This table covers 7 mercury-doped crystals and gives change in volume per atom and distance to the site's neighbours for each. The values come from PBE calculations run in GPAW.

```
crystal    crystal structure                      defect  change in volume (%)  mean distance to neighbours (Å)
NaF                rock salt  Hg-doped, cell of 32 atoms                   4.4                             2.55
Al3Sb2As                P3m1  Hg-doped, cell of 24 atoms                   1.1                             2.76
InBP2                    R3m  Hg-doped, cell of 28 atoms                  −1.4                             2.49
GaAlAs2                I-4m2  Hg-doped, cell of 32 atoms                   1.3                             2.63
AlGaInAs3                 Cm  Hg-doped, cell of 24 atoms                   1.7                             2.65
AlIn5P6                   Pm  Hg-doped, cell of 24 atoms                  −0.1                             2.56
PbTe               rock salt  Hg-doped, cell of 32 atoms                  −1.0                             3.20
```

The change in volume per atom of Hg-doped NaF is the largest here, at 4.4 %. That of Hg-doped InBP2 is the smallest, at −1.4 %. Distance to the site's neighbours and change in volume per atom show no clear relation in this table. Hg-doped NaF and Hg-doped AlIn5P6 match in distance to the site's neighbours (2.55 Å, 2.56 Å) but not in change in volume per atom (4.4 %, −0.1 %).